We calculated the volume per atom and density of 9 crystals of space group P4/mmm with RPBE, using VASP. The results are summarized in the table. Mean atomic masses are derived from the formulas and are not outputs of the calculations.

| crystal | volume per atom (Å³) | density (g/cm³) | mean atomic mass (u) |
|---|---|---|---|
| TiO | 17.4 | 3.04 | 32 |
| Al2Cu | 16.8 | 3.88 | 39 |
| CuO | 12.0 | 5.49 | 40 |
| ZrB | 17.6 | 4.81 | 51 |
| AlRu | 13.8 | 7.73 | 64 |
| TiPd | 16.0 | 8.01 | 77 |
| NbRh | 16.1 | 10.10 | 98 |
| FePt | 14.3 | 14.52 | 125 |
| TaSbSe | 25.2 | 8.37 | 127 |

At 25.2 Å³, the volume per atom of TaSbSe is the largest in the set. At the other end is CuO, with 12.0 Å³. Across these entries, the volume per atom and the density vary without an evident pattern between them. To obtain density in g/cm³, divide the mean atomic mass in u by the volume per atom in Å³ and multiply by 1.6605.